Computed values: electron affinity and surface energy of films with (010) faces

CP2K 2026.2 was used with PBE to calculate the electron affinity and surface energy of 17 films with (010) faces. The table gives the results.

| crystal | crystal structure | film | electron affinity (eV) | surface energy (J/m²) |
|---|---|---|---|---|
| La2S2O(010) | Pnma | 4.1 Å | 2.43 | 0.554 |
| MgSiN2(010) | Pna2_1 | 16.2 Å | 2.60 | 2.001 |
| Li2CuO2(010) | Immm | 5.6 Å | 2.71 | 0.648 |
| YScAlInN4(010) | Cm | 7.0 Å | 2.73 | 1.083 |
| Mg3Zn2O5(010) | Immm | 8.6 Å | 2.82 | 0.759 |
| Pb5SeS4(010) | C2/m | 4.3 Å | 3.06 | 0.199 |
| ScAlIn2N4(010) | Cm | 8.6 Å | 3.79 | 1.302 |
| AlGaInP3(010) | Cm | 4.0 Å | 3.80 | 0.587 |
| CaTi2O5(010) | Pmmn | 17.6 Å | 4.03 | 0.649 |
| Nb2O5(010) | Pmmn | 12.9 Å | 4.42 | 0.586 |
| Al4SbAs3(010) | Cm | 10.4 Å | 4.53 | 0.632 |
| Ti2N2O(010) | Cc | 7.7 Å | 4.63 | 1.105 |
| MgZn2O3(010) | Imm2 | 14.7 Å | 4.63 | 0.944 |
| TiO2(010) | Pnma | 7.5 Å | 4.63 | 0.354 |
| Nb2AsP(010) | Imm2 | 3.4 Å | 4.89 | 1.798 |
| SiGeO4(010) | Cmmm | 12.3 Å | 5.97 | 0.913 |
| SnO2(010) | Pbcn | 5.8 Å | 6.47 | 1.224 |

The electron affinity is largest for SnO2(010) and smallest for La2S2O(010). The values are 6.47 eV and 2.43 eV. Knowing the surface energy of a crystal in this table says little about its electron affinity.